# The mean nearest-neighbour distance and formation energy of crystals of space group P3m1

Listed below are 11 crystals of space group P3m1 together with their mean nearest-neighbour distance and formation energy, as calculated with PBEsol using the unnamed code. The mean atomic mass follows from the chemical formula, so it does not depend on the calculations.

| crystal | mean atomic mass (u) | mean nearest-neighbour distance (Å) | formation energy (eV/atom) |
|---|---|---|---|
| Al5InP6 | 36.30 | 2.3827 | -0.50 |
| CuAgCl2 | 60.58 | 2.3243 | -0.40 |
| Fe3Co10Pd | 61.66 | 2.4464 | 0.08 |
| NiCuSe2 | 70.05 | 2.3206 | -0.14 |
| Al2Ga4In6As9N3 | 72.42 | 2.3542 | -0.06 |
| ScAlIn4As5N | 76.65 | 2.4415 | -0.24 |
| Ga3InAs4 | 77.96 | 2.4751 | -0.25 |
| CuAgRh | 91.44 | 2.6134 | 0.15 |
| AlGa5Sb6 | 92.18 | 2.6461 | -0.12 |
| Cd4TeSe2S | 95.91 | 2.6155 | -0.52 |
| Hg4SeS3 | 122.19 | 2.5570 | -0.20 |

With 2.6461 Å, the mean nearest-neighbour distance of AlGa5Sb6 is the largest in the table. That of NiCuSe2, 2.3206 Å, is the smallest. A crystal with a higher mean atomic mass usually also has a larger mean nearest-neighbour distance, with some exceptions. One counterexample is NiCuSe2, whose mean atomic mass of 70.05 u is higher than that of Al5InP6 (36.30 u). Its mean nearest-neighbour distance of 2.3206 Å is nevertheless smaller than the 2.3827 Å found for Al5InP6. A further exception is Al2Ga4In6As9N3 against Fe3Co10Pd: its mean atomic mass is higher (72.42 u against 61.66 u), yet its mean nearest-neighbour distance is smaller (2.3542 Å against 2.4464 Å).